Listed below are 19 point defects in crystals that contain silicon. Their distance to the site's neighbours and change in volume per atom were calculated in Quantum ESPRESSO with PBE.

\begin{tabular}{lrrrr}
\hline
crystal & crystal structure & defect & mean distance to neighbours (Å) & change in volume (\%) \\
\hline
Si4Ge3C & P-43m & As-doped, cell of 32 atoms & 2.4277 & 0.0 \\
Ta3Si & Pm-3n & 12.5\% Bi & 2.9954 & 2.2 \\
HfSiO4 & Cmmm & 25\% Cl & 2.6571 & 28.7 \\
WMoSiC & Pmm2 & 25\% N, +0.5\% biaxial strain in the (100) plane & 2.2331 & -0.4 \\
Si5Ge4C & I-4m2 & 20\% Ga & 2.4923 & 1.6 \\
SiO2 & I-42d & Ge-doped, cell of 24 atoms & 1.7503 & 0.2 \\
Si5Sn & P3m1 & Mg-doped, cell of 24 atoms & 2.6356 & 2.1 \\
Si & diamond & B-doped, cell of 32 atoms & 2.0718 & -2.9 \\
Si2GeSn & P-4m2 & Sb-doped, +0.75\% biaxial strain in the (001) plane, cell of 32 atoms & 2.6338 & 0.1 \\
NiPtSi2 & Pmn2\_1 & 25\% In & 2.8357 & 10.7 \\
Pd2Si & P-62m & 16.7\% Ge & 2.6694 & 1.2 \\
Sc4Ir7Si6 & Im-3m & Sb-doped, cell of 34 atoms & 2.6681 & 1.8 \\
Pt3IrSi2Ge2 & Pm & 12.5\% As & 2.7149 & 0.4 \\
TiNiPt2Si4 & Pm & 25\% Al & 2.5956 & 1.4 \\
SiGeSn2 & R3m & Sb-doped, cell of 28 atoms & 2.7755 & 0.3 \\
Si4SnC5 & P3m1 & 5\% B & 1.9731 & 1.0 \\
W2MoSi6 & Immm & Ge-doped, cell of 27 atoms & 2.6574 & 0.7 \\
SiC & P3m1 & 20\% N & 1.8788 & -1.1 \\
Hf2SiSnO8 & I-4m2 & B-doped, cell of 48 atoms & 1.4974 & -0.7 \\
\hline
\end{tabular}

Mostly, a crystal with a larger distance to the site's neighbours also has a larger change in volume per atom. Sb-doped SiGeSn2 and Si5Ge4C with 20% Ga go against this. Sb-doped SiGeSn2 has the larger distance to the site's neighbours (2.7755 Å against 2.4923 Å) but a smaller change in volume per atom (0.3 % against 1.6 %). The same holds for Sb-doped Si2GeSn against Si4SnC5 with 5% B, where the distance to the site's neighbours is larger for Sb-doped Si2GeSn (2.6338 Å against 1.9731 Å) while the change in volume per atom is smaller (0.1 % against 1.0 %). The largest distance to the site's neighbours belongs to Ta3Si with 12.5% Bi at 2.9954 Å, the smallest distance to the site's neighbours to B-doped Hf2SiSnO8 at 1.4974 Å.